# Elastic constant C11, volume per atom, Poisson's ratio and maximum zone-centre phonon frequency without LO shift of crystals of three elements

Below are 8 crystals of three elements with their elastic constant C11, volume per atom, Poisson's ratio and maximum zone-centre phonon frequency without LO shift, calculated with GFN1-xTB using tblite.

| crystal | structure | C11 (GPa) | volume per atom (Å³) | Poisson's ratio | max. phonon at Γ, no LO shift (cm⁻¹) |
|---|---|---|---|---|---|
| GeSnC8 | R3m | 524.1 | 8.371 | 0.318 | 1195.9 |
| ZrV3C4 | Pm-3m | 492.6 | 9.616 | 0.282 | 903.3 |
| Al5As3P2 | R3m | 119.3 | 21.490 | 0.297 | 428.0 |
| WSeS | P-3m1 | 194.0 | 17.944 | 0.233 | 425.9 |
| WSeS | P6_3mc | 195.0 | 17.764 | 0.230 | 419.3 |
| Al3In2P5 | R3m | 113.3 | 23.375 | 0.307 | 403.0 |
| Al4As3P | P-43m | 94.4 | 21.546 | 0.306 | 386.2 |
| Al4SbP3 | P-43m | 100.5 | 22.099 | 0.312 | 383.9 |

The range of volume per atom runs from 8.371 Å³ for GeSnC8 up to 23.375 Å³ for Al3In2P5. As a rule, a larger volume per atom comes with a lower elastic constant C11 here, with some exceptions. The tendency does not hold for Al3In2P5 and Al4As3P. With 23.375 Å³, Al3In2P5 has a larger volume per atom than Al4As3P (21.546 Å³), while its elastic constant C11, 113.3 GPa, is higher than that of Al4As3P (94.4 GPa). The mean volume per atom is 22.127 Å³ among the 4 crystals that contain phosphorus and 13.424 Å³ among the others.